For 16 crystals that contain copper, the following table gives the density and mean nearest-neighbour distance as calculated with MACE-MPA-0 in MACE 0.3.16. We did not calculate the mean atomic mass. It is simply worked out from the chemical formula.

| crystal | density (g/cm³) | mean nearest-neighbour distance (Å) | mean atomic mass (u) |
|---|---|---|---|
| CuAuSn2 (P3m1) | 9.6 | 2.6949 | 124.48 |
| BaCu2PbTe4 (Imma) | 6.6 | 2.8045 | 122.75 |
| Ba2CuHgO4 (P4/mmm) | 6.6 | 2.1801 | 75.35 |
| Ni2CuSn (Heusler) | 9.3 | 2.5872 | 74.91 |
| Ti2CuRu (P4/mmm) | 7.5 | 2.6556 | 65.09 |
| LiZrNbCu (Pmm2) | 6.3 | 2.6767 | 63.65 |
| CuInS2 (P1) | 4.6 | 2.3635 | 60.62 |
| Co3Cu (Cu3Au type) | 8.9 | 2.5097 | 60.09 |
| Al6CuIr (P-6m2) | 5.6 | 2.5058 | 52.21 |
| Cu2ReMoO6 (R-3) | 7.5 | 1.9595 | 50.52 |
| NaCu7O4 (C2/m) | 5.3 | 1.8811 | 44.32 |
| ScCuSn2O6 (Pmm2) | 5.8 | 2.0549 | 44.19 |
| Al3Cu (C2/m) | 4.0 | 2.6761 | 36.12 |
| MgCu2O3 (Cmc2_1) | 4.6 | 1.9614 | 33.23 |
| Na4CuO3 (Cc) | 2.8 | 2.1065 | 25.44 |
| CuSiH2O4 (Pm) | 4.1 | 1.3687 | 19.71 |

On the whole, crystals with a larger mean nearest-neighbour distance also have a higher mean atomic mass, though not every pair follows this. Al3Cu goes against this: its mean nearest-neighbour distance is larger than that of Ba2CuHgO4 (2.6761 Å against 2.1801 Å), yet its mean atomic mass is lower (36.12 u against 75.35 u). Na4CuO3 and NaCu7O4 also go against the trend: Na4CuO3 has the larger mean nearest-neighbour distance (2.1065 Å against 1.8811 Å), yet its mean atomic mass of 25.44 u is lower than the 44.32 u of NaCu7O4. Compare CuAuSn2 with Ti2CuRu: the mean nearest-neighbour distance is almost equal, 2.6949 Å against 2.6556 Å, while the mean atomic mass is 124.48 u against 65.09 u. Calculations of this kind do not tell us whether all of these crystals can actually be made. Some of them exist only on paper.